Below are 10 crystals of space group P4/nmm with their c-axis Drude plasma energy and c-axis phonon-limited resistivity at 300 K, as calculated using the unnamed code with PBEsol.

<table>
<tr><th>crystal</th><th>c-axis Drude plasma energy (eV)</th><th>c-axis phonon-limited resistivity at 300 K (μΩ cm)</th></tr>
<tr><td>TiS</td><td>2.031</td><td>220.6</td></tr>
<tr><td>YTiSn</td><td>1.692</td><td>121.9</td></tr>
<tr><td>NiIrGe</td><td>3.812</td><td>62.5</td></tr>
<tr><td>Nb2Pd</td><td>4.083</td><td>30.8</td></tr>
<tr><td>TiCd</td><td>3.888</td><td>25.8</td></tr>
<tr><td>TiCuMo</td><td>3.895</td><td>18.5</td></tr>
<tr><td>ZrVN</td><td>4.908</td><td>17.7</td></tr>
<tr><td>PdRu</td><td>5.263</td><td>16.4</td></tr>
<tr><td>IrRu</td><td>8.993</td><td>8.3</td></tr>
<tr><td>Cu2Sn</td><td>7.470</td><td>6.9</td></tr>
</table>

At the top of the c-axis phonon-limited resistivity at 300 K range sits TiS with 220.6 μΩ cm. At the bottom is Cu2Sn with 6.9 μΩ cm. Crystals with a higher c-axis Drude plasma energy mostly have a lower c-axis phonon-limited resistivity at 300 K, though not in every case. One exception: TiS has the higher c-axis Drude plasma energy (2.031 eV against 1.692 eV for YTiSn), yet its c-axis phonon-limited resistivity at 300 K (220.6 μΩ cm) is higher than that of YTiSn (121.9 μΩ cm). Averaged over the 4 crystals that contain titanium, the c-axis phonon-limited resistivity at 300 K is 96.7 μΩ cm, against 23.8 μΩ cm for the rest.